Table of shear modulus and Poisson's ratio for crystals of two elements

The table below lists the shear modulus and Poisson's ratio of 16 crystals of two elements, all calculated with PBE in the unnamed code.

| crystal | shear modulus (GPa) | Poisson's ratio |
|---|---|---|
| In2Te5 (I4/m) | 11 | 0.15 |
| GaSb (zinc blende) | 29 | 0.24 |
| Cr3Si (Pm-3n) | 156 | 0.24 |
| Ba3Sr (Fm-3m) | 6 | 0.25 |
| KF (rock salt) | 17 | 0.26 |
| Mo3Si (Pm-3n) | 130 | 0.28 |
| Sc2O3 (R-3c) | 82 | 0.30 |
| ReW3 (P2/m) | 146 | 0.30 |
| Mg7Zn (P-6m2) | 17 | 0.30 |
| CoSi2 (I4/mmm) | 74 | 0.31 |
| SnO2 (P3_221) | 7 | 0.31 |
| MoPb2 (P6_222) | 37 | 0.31 |
| CdTe (zinc blende) | 13 | 0.33 |
| Y2O3 (P-3m1) | 42 | 0.36 |
| TlPb (R-3m) | 8 | 0.38 |
| Ag2F (CdI2 type) | 17 | 0.40 |

In this set, Cr3Si stands at the top in shear modulus, with 156 GPa, and Ba3Sr at the bottom, with 6 GPa. For the crystals listed, the Poisson's ratio and the shear modulus appear to vary independently of each other. Grouping the table shows a difference in shear modulus: a mean of 120 GPa for the 3 crystals that contain silicon, and 33 GPa for the rest.